We calculated band gaps for 12 crystals that contain indium. The method was rSCAN, and the program was VASP 6.6.1. The crystal structures were relaxed beforehand with r2SCAN. The mean atomic mass is not a result of the calculations. It follows from the formula.

```
crystal	band gap (eV)	mean atomic mass (u)
AlInO3 (Cm)	2.37	38
Sc2InN3 (I4/mmm)	0.94	41
MgIn2GeO6 (P-6m2)	0.42	42
Al8In2Sb2As3P5 (Cm)	0.72	53
ZnIn4CdO8 (F-43m)	1.66	55
AlInAsN (R3m)	0.00	58
Al8In2Sb5P5 (Cm)	0.74	60
Sr3Sc3In2C2 (P-4m2)	0.00	65
InBAs2 (R3m)	0.00	69
Ga2InAs2P (Imm2)	0.90	73
In6As5N (P31m)	0.00	90
AlIn2Bi3 (P3m1)	0.00	147
```

The mean band gap is 1.48 eV among the 3 crystals that contain oxygen. It is 0.37 eV among the others. As a tendency, a larger band gap goes with a lower mean atomic mass. One exception involves Ga2InAs2P and AlInAsN. Of the two, Ga2InAs2P has the larger band gap, 0.90 eV to 0.00 eV. Its mean atomic mass, at 73 u, is higher than the 58 u of AlInAsN. ZnIn4CdO8 and MgIn2GeO6 are another exception. ZnIn4CdO8 has the larger band gap, at 1.66 eV against 0.42 eV. Yet its mean atomic mass is higher, at 55 u against 42 u.